The table below covers 10 films with (100) faces. For each one it gives the mean nearest-neighbour distance and surface energy as I computed them with SevenNet-0 in SevenNet.

```
crystal         crystal structure    film  mean nearest-neighbour distance (Å)  surface energy (J/m²)
Cd2TeSe(100)               Pmn2_1   8.9 Å                               2.6848                    0.2
Nb2Mo3(100)                  C2/m  19.4 Å                               2.6802                    2.9
Co2NiPt3(100)                C2/m  13.1 Å                               2.5705                    1.5
AlCu3(100)                   Pmmn   6.4 Å                               2.5572                    1.2
Al4CuRu(100)               P4/nmm   4.1 Å                               2.4372                    1.2
MnCoAs2(100)               Pmn2_1   6.9 Å                               2.3050                    1.2
NbRuO4(100)                  Cmmm  13.0 Å                               1.9611                    1.1
AlFeF5(100)                  Immm   7.2 Å                               1.8207                    0.5
NbSi2BiO8(100)              I-4m2   3.4 Å                               1.7227                    0.5
SiO2(100)                    P2_1  13.1 Å                               1.5941                    1.7
```

I get the highest surface energy for Nb2Mo3(100), 2.9 J/m², and the lowest surface energy for Cd2TeSe(100), 0.2 J/m². For these entries the surface energy and the mean nearest-neighbour distance look unrelated, at least without a clear trend one way or the other.